Overview of the effective electron mass, minimum direct gap and effective hole mass of crystals of space group R3

For 12 crystals of space group R3, I calculated the effective electron mass, minimum direct gap and effective hole mass with GLLB-SC as implemented in GPAW. The results are collected in the following table. The structures used here are those obtained from an earlier relaxation with PBEsol. The mean atomic mass follows from the formula alone and is not a result of the calculations.

```
crystal    electron mass (mₑ)  mean atomic mass (u)  minimum direct gap (eV)  hole mass (mₑ)
Cd6TeSeS4               0.145                  84.1                      1.8           0.376
Al2Te3                  0.314                  87.4                      1.9           0.475
ZnCdSi2S6               0.643                  42.6                      2.9           0.653
Mg6TeSeS4               0.287                  40.1                      5.1           0.899
B6PN5                   0.425                  13.8                      5.8           1.185
TiCd2SnO6               0.378                  48.7                      4.4           1.534
AlGaIn2O6               0.293                  42.2                      4.3           2.031
Al2GaInO6               0.365                  33.5                      5.5           2.112
LiTi2BiO6               1.890                  40.8                      4.5           2.171
Nb2PbO6                 4.498                  54.3                      4.8           2.679
Li2NbBiO6               0.715                  41.2                      3.4           3.035
NaLiNb2O6               1.376                  31.2                      5.6           3.555
```

Of the crystals in the table, NaLiNb2O6 has the largest effective hole mass (3.555 mₑ) and Cd6TeSeS4 the smallest (0.376 mₑ). Crystals with a larger effective electron mass tend to have a larger effective hole mass as well, although the trend is not without exceptions. This does not hold for ZnCdSi2S6 and AlGaIn2O6. Although the effective electron mass of ZnCdSi2S6 is larger (0.643 mₑ compared with 0.293 mₑ), its effective hole mass of 0.653 mₑ is smaller than the 2.031 mₑ of AlGaIn2O6.